Density, mean nearest-neighbour distance, band gap and effective electron mass of crystals of space group Cm that contain sulfur, calculated values

The following table holds 16 crystals of space group Cm that contain sulfur together with their density, mean nearest-neighbour distance, band gap and effective electron mass, all calculated by me with PBEsol in VASP.

```
crystal	density (g/cm³)	mean nearest-neighbour distance (Å)	band gap (eV)	electron mass (mₑ)
Sn3TeSe4S	5.812	2.68	0.3	0.27
NaGaHg2Se3S	5.923	2.45	0.4	0.06
Cd4Te2SeS	5.605	2.65	0.4	0.06
Zn3Cd3Te5S	5.695	2.59	0.6	0.08
Cd4HgS5	5.395	2.53	0.6	0.08
In8SeS7	5.412	2.53	0.7	0.23
Zn8TeSeS6	4.644	2.34	0.9	0.15
Mg3Pb3Se2S4	6.001	2.71	0.9	0.29
Lu2AlGaS5O	5.334	2.28	0.9	0.32
MgCd4HgS6	4.889	2.50	1.0	0.12
Zn2Be2Te3S	5.174	2.33	1.3	0.23
Li4Sn2S5O	3.057	2.25	1.7	0.41
Mg8TeSeS6	2.554	2.47	1.8	0.24
Ti4SN4O	2.956	1.91	1.8	1.02
Mg5Zn3Se4S4	3.453	2.43	1.8	0.19
Mg5PbSe3S3	3.543	2.50	2.0	0.34
```

Among these crystals, the mean nearest-neighbour distance of Mg3Pb3Se2S4 is largest, at 2.71 Å, while that of Ti4SN4O is smallest, at 1.91 Å. Crystals with a larger mean nearest-neighbour distance mostly have a higher density as well.

The tendency does not hold for Mg8TeSeS6 and Lu2AlGaS5O: although the mean nearest-neighbour distance of Mg8TeSeS6 (2.47 Å) is larger than that of Lu2AlGaS5O (2.28 Å), the density of Mg8TeSeS6 (2.554 g/cm³) is lower than that of Lu2AlGaS5O (5.334 g/cm³). Although Cd4HgS5 and Mg5PbSe3S3 have nearly equal mean nearest-neighbour distances, 2.53 Å and 2.50 Å, their densities of 5.395 g/cm³ and 3.543 g/cm³ are clearly different.